### Density of states near the Fermi level, outward shift of the neighbours and maximum shift of a host atom for a set of silicon vacancies

With PBEsol in the unnamed code, the density of states near the Fermi level, outward shift of the neighbours and maximum shift of a host atom were calculated for 12 silicon vacancies. The table collects the results.

| crystal | crystal structure | defect | DOS within 0.4 eV of the Fermi level (states/eV per atom) | mean outward shift of neighbours (Å) | max. shift of a host atom (Å) |
|---|---|---|---|---|---|
| HfReSi | P-62m | Si vacancy (9-fold site), cell of 26 atoms | 0.46 | −0.01 | 0.05 |
| NiSi2 | I4/mcm | Si vacancy, +0.8% biaxial strain in the (001) plane, cell of 23 atoms | 0.33 | 0.12 | 0.19 |
| CaSi2 | R-3m | Si vacancy (site 2 of 2), cell of 23 atoms | 0.27 | 0.07 | 0.11 |
| Si5Ge5Pb2 | P3m1 | Si vacancy (site 5 of 5), cell of 35 atoms | 0.20 | −0.48 | 0.53 |
| Ni3PdSi4 | Pm | Si vacancy (site 2 of 4), cell of 31 atoms | 0.29 | −0.02 | 0.19 |
| Si4Sn3 | R3m | Si vacancy (site 8 of 8), cell of 41 atoms | 0.20 | −0.45 | 1.98 |
| Ni3PtSi4 | Amm2 | Si vacancy (6-fold site), cell of 31 atoms | 0.22 | 0.06 | 0.11 |
| ZrSi | Pnma | Si vacancy, cell of 31 atoms | 0.45 | −0.02 | 0.08 |
| CoNi3Si8 | Cmmm | Si vacancy (next to 2 Co, 2 Ni and 6 Si), cell of 23 atoms | 0.27 | −0.01 | 0.06 |
| TiTaSi4 | F222 | Si vacancy (10-fold site), cell of 35 atoms | 0.33 | −0.03 | 0.14 |
| Si9C | R3m | Si vacancy (site 3 of 9), cell of 39 atoms | 0.15 | −0.11 | 0.47 |
| PtSi | Pnma | Si vacancy, cell of 31 atoms | 0.23 | −0.01 | 0.15 |

Of all entries, the Si vacancy in HfReSi has the highest density of states near the Fermi level (0.46 states/eV per atom) and the Si vacancy in Si9C the lowest (0.15 states/eV per atom). As a tendency, density of states near the Fermi level drops as maximum shift of a host atom grows. Entries with a larger maximum shift of a host atom generally show a lower density of states near the Fermi level. Not every pair follows this. The Si vacancy in NiSi2 has a larger maximum shift of a host atom than the Si vacancy in Ni3PtSi4, 0.19 Å against 0.11 Å, yet its density of states near the Fermi level is higher: 0.33 states/eV per atom against 0.22 states/eV per atom.